We calculated volume per atom, band gap and refractive index for 18 crystals that contain oxygen. The method was PBEsol and the program was the unnamed code. The results are collected in the table below. Unlike the other columns, the mean atomic mass was not computed. It is simply read off from the formula.

| crystal | volume per atom (Å³) | band gap (eV) | long-wavelength refractive index | mean atomic mass (u) |
|---|---|---|---|---|
| ScBO3 (R-3c) | 9.93 | 4.27 | 1.99 | 21 |
| LiAlO2 (R3m) | 10.09 | 2.05 | 1.77 | 16 |
| LuScB2O6 (R-3) | 10.54 | 4.49 | 1.93 | 34 |
| NaLi3C2O6 (P-3m1) | 10.75 | 3.34 | 1.56 | 14 |
| Lu2ScAlO6 (C2/m) | 10.98 | 3.85 | 2.13 | 52 |
| ScAlIn2O6 (C2/m) | 11.00 | 1.61 | 2.23 | 40 |
| ZrHfO4 (P-4m2) | 11.02 | 4.22 | 2.32 | 56 |
| Hf3SnO8 (I-42m) | 11.12 | 3.67 | 2.27 | 65 |
| LuBO3 (R-3c) | 11.19 | 4.99 | 1.88 | 47 |
| TiSn3O8 (Immm) | 11.73 | 1.88 | 2.29 | 44 |
| Si2N2O (Cmc2_1) | 11.97 | 4.94 | 1.85 | 20 |
| YNbO4 (I4_1/a) | 12.13 | 3.85 | 2.21 | 41 |
| Lu3NbO7 (Cmcm) | 12.31 | 2.70 | 2.28 | 66 |
| TiSnO3 (P4mm) | 12.96 | 0.93 | 2.65 | 43 |
| Ta2O5 (Pmmn) | 13.78 | 2.27 | 2.30 | 63 |
| Si2SnO6 (C2) | 14.12 | 3.34 | 1.69 | 30 |
| BaZrO3 (cubic perovskite) | 14.61 | 3.17 | 2.22 | 55 |
| SnSiO4 (F-43m) | 22.37 | 2.96 | 1.50 | 35 |

TiSnO3 has the highest refractive index in the table, 2.65. At the other end, SnSiO4 has the lowest refractive index, 1.50. For most crystals here, the mean atomic mass and the refractive index change in the same direction. A higher mean atomic mass usually comes with a higher refractive index. Not every pair fits. Compare Hf3SnO8 (mean atomic mass 65 u, refractive index 2.27) with TiSnO3 (mean atomic mass 43 u, refractive index 2.65). The mean atomic mass is higher for Hf3SnO8, and yet the refractive index is lower. The same kind of exception appears for LuBO3 and ScAlIn2O6. Although LuBO3 has the higher mean atomic mass of the two (47 u against 40 u), its refractive index of 1.88 is lower than that of ScAlIn2O6, which is 2.23. Of the crystals in the table, 3 contain silicon. These have a mean refractive index of 1.68. The other crystals have a mean of 2.14.

The band gaps here come from PBEsol, and such band gaps are usually smaller than measured ones.